Computed bulk modulus, mean nearest-neighbour distance and shear modulus of selected crystals of four elements

This table reports calculated bulk modulus, mean nearest-neighbour distance and shear modulus for 10 crystals of four elements. The calculations used PET-OMat-S in UPET.

| crystal | structure | bulk modulus (GPa) | mean nearest-neighbour distance (Å) | shear modulus (GPa) |
|---|---|---|---|---|
| Ta2NbCN2 | Ima2 | 291.5 | 2.119 | 168.08 |
| Zr2HfTiN4 | Cm | 238.5 | 2.223 | 134.09 |
| Al4CoNi2Ru | Pmmm | 170.6 | 2.513 | 95.03 |
| LaFe2Ir2As12 | C2/m | 120.5 | 2.435 | 89.06 |
| TiCo4Ni3Si4 | Pm | 193.8 | 2.328 | 62.86 |
| Al4NiPt2Ru | Pmmm | 181.6 | 2.582 | 62.78 |
| ScTaGe2Te2 | P4mm | 83.7 | 2.840 | 53.27 |
| Al3Ga3SbP5 | P3m1 | 69.5 | 2.409 | 40.07 |
| LaZn2GaAs | P4/nmm | 67.2 | 2.685 | 22.05 |
| Li4InAgSn2 | R-3m | 37.2 | 2.834 | 13.35 |

The mean nearest-neighbour distance of ScTaGe2Te2, 2.840 Å, is the largest mean nearest-neighbour distance in the set. At the other end lies Ta2NbCN2, with 2.119 Å. Crystals with a larger mean nearest-neighbour distance tend to have a lower bulk modulus. Al4NiPt2Ru and Al3Ga3SbP5 depart from this tendency. Al4NiPt2Ru has the larger mean nearest-neighbour distance (2.582 Å against 2.409 Å), yet its bulk modulus (181.6 GPa) is higher than that of Al3Ga3SbP5 (69.5 GPa). ScTaGe2Te2 and LaZn2GaAs do not follow the tendency either. The mean nearest-neighbour distance of ScTaGe2Te2 (2.840 Å) is larger than that of LaZn2GaAs (2.685 Å), and the bulk modulus of ScTaGe2Te2 (83.7 GPa) is nevertheless higher than that of LaZn2GaAs (67.2 GPa).